### Results for crystals that contain selenium: formation energy and density

We calculated formation energy and density for 14 crystals that contain selenium. All values come from PBEsol calculations carried out in VASP.

| crystal | structure | formation energy (eV/atom) | density (g/cm³) |
|---|---|---|---|
| SiGeSn2Se8 | Pmmm | -0.0541 | 5.4 |
| TlAgSe2 | R3m | -0.1154 | 6.9 |
| CdHg3Se2S2 | P3m1 | -0.2719 | 7.2 |
| Zn2CdTeSe2 | Imm2 | -0.3204 | 6.9 |
| AlCdAsSe | R3m | -0.4911 | 4.8 |
| CdPb3Se2S2 | I4/mmm | -0.4983 | 7.7 |
| Li3TlTe2Se | P4/mmm | -0.5375 | 4.8 |
| ZnIn2Se4 | I-42m | -0.5585 | 5.4 |
| NaHSe | Pbcm | -0.5741 | 3.0 |
| Zn3HgSeS3 | P3m1 | -0.5879 | 5.5 |
| HfSnSe4 | Cmmm | -0.6605 | 6.5 |
| EuLuV2Se8 | I-4m2 | -0.8845 | 5.4 |
| PbSeO3 | P2_1/m | -1.1011 | 7.1 |
| ThAsSe | P4/nmm | -1.4677 | 9.1 |

In formation energy, the table spans from ThAsSe, at -1.4677 eV/atom, up to SiGeSn2Se8, at -0.0541 eV/atom. In this table, formation energy and density show no clear relation to each other. For AlCdAsSe and CdPb3Se2S2, the formation energy is nearly equal (-0.4911 eV/atom against -0.4983 eV/atom), whereas the density differs markedly (4.8 g/cm³ against 7.7 g/cm³).